Mean nearest-neighbour distance, work function and density of states near the Fermi level calculated for films with (100) faces

This table records the calculated mean nearest-neighbour distance, work function and density of states near the Fermi level for 14 films with (100) faces. All calculations were done with PBE in SIESTA.

```
crystal,crystal structure,film,mean nearest-neighbour distance (Å),work function (eV),DOS within 0.2 eV of the Fermi level (states/eV per atom)
BaCa2Si3(100),–,"8 Å, Ca at the surface",2.83,2.786,0.6
TiCd(100),P4/nmm,10.0 Å,2.81,3.173,1.0
W3Mo2(100),C2/m,19.5 Å,2.68,3.921,0.7
LaPd2Ge2(100),I4/mmm,6.6 Å,2.65,3.716,0.9
TiCu(100),P4/nmm,6.2 Å,2.57,3.029,1.1
Al4CuRh(100),I422,12.0 Å,2.53,4.029,0.4
TiSi2(100),Fddd,6.0 Å,2.50,3.797,0.7
AlCo2Ni(100),I4/mmm,3.6 Å,2.39,4.186,1.1
Ni2Ge(100),Pnma,5.2 Å,2.39,4.492,0.8
NiGe(100),Pnma,5.3 Å,2.37,4.373,0.7
HfCo2Si2(100),I4/mmm,3.7 Å,2.34,4.460,0.9
SrCu2O3(100),Cmmm,4.0 Å,1.98,4.402,0.6
IrO2(100),–,"11 Å, O at the surface",1.97,6.070,0.8
V2SeO3(100),–,"9 Å, Se at the surface",1.95,5.347,0.5
```

In this set, the work function was largest for IrO2(100), with 6.070 eV, and smallest for BaCa2Si3(100), with 2.786 eV. Across the table, the mean nearest-neighbour distance was generally smaller for crystals whose work function was larger.

The tendency did not hold for W3Mo2(100) and TiCu(100). Although the work function of W3Mo2(100) was larger (3.921 eV, compared with 3.029 eV), its mean nearest-neighbour distance came out larger (2.68 Å, compared with 2.57 Å). Averaged over the 3 crystals that contain oxygen, the work function was 5.273 eV. For the other crystals, the mean was 3.815 eV.